Calculated electron affinity, band gap and ionisation energy of films with (10-10) faces

The table lists the electron affinity, band gap and ionisation energy of 13 films with (10-10) faces. All values were calculated with HSE06 in VASP 6.6.1. The crystal structures were relaxed beforehand with r2SCAN.

\begin{tabular}{lrrrrr}
\hline
crystal & crystal structure & film & electron affinity (eV) & band gap (eV) & ionisation energy (eV) \\
\hline
HgTe(10-10) & wurtzite & 15.9 Å & 4.546 & 0.738 & 5.3 \\
CdSe(10-10) & wurtzite & 11.4 Å & 4.218 & 2.032 & 6.2 \\
ZnHgS2(10-10) & P6\_3mc & 6.8 Å & 4.166 & 1.936 & 6.1 \\
MgTe(10-10) & NiAs type & 10.9 Å & 4.044 & 2.096 & 6.1 \\
InSb(10-10) & wurtzite & 15.9 Å & 3.912 & 0.950 & 4.9 \\
MgPb3S4(10-10) & R-3m & 3.5 Å & 3.826 & 1.027 & 4.9 \\
ScAl2GaO6(10-10) & P-3m1 & 5.4 Å & 3.570 & 3.869 & 7.4 \\
KSnAs(10-10) & P6\_3mc & 3.6 Å & 3.443 & 1.137 & 4.6 \\
Li2SnF6(10-10) & P-31m & 8.7 Å & 2.681 & 7.903 & 10.6 \\
Al5GaN6(10-10) & P31m & 9.4 Å & 2.528 & 4.097 & 6.6 \\
Cs2ScCoBr6(10-10) & P-3m1 & 13.1 Å & 2.049 & 2.121 & 4.2 \\
SiC(10-10) & wurtzite & 8.0 Å, H-capped & 1.627 & 3.978 & 5.6 \\
BN(10-10) & wurtzite & 6.6 Å & 0.921 & 5.561 & 6.5 \\
\hline
\end{tabular}

Li2SnF6(10-10) has the largest band gap here, 7.903 eV. HgTe(10-10) has the smallest, 0.738 eV. A larger band gap usually means a smaller electron affinity in this table. The link is a tendency, not an exact one. CdSe(10-10) and InSb(10-10) do not fit the tendency. CdSe(10-10) has a larger band gap (2.032 eV, against 0.950 eV for InSb(10-10)). Its electron affinity is larger all the same (4.218 eV, against 3.912 eV). MgTe(10-10) and Cs2ScCoBr6(10-10) are a useful pair. They share nearly the same band gap (2.096 eV and 2.121 eV). Yet their electron affinity is clearly different (4.044 eV and 2.049 eV).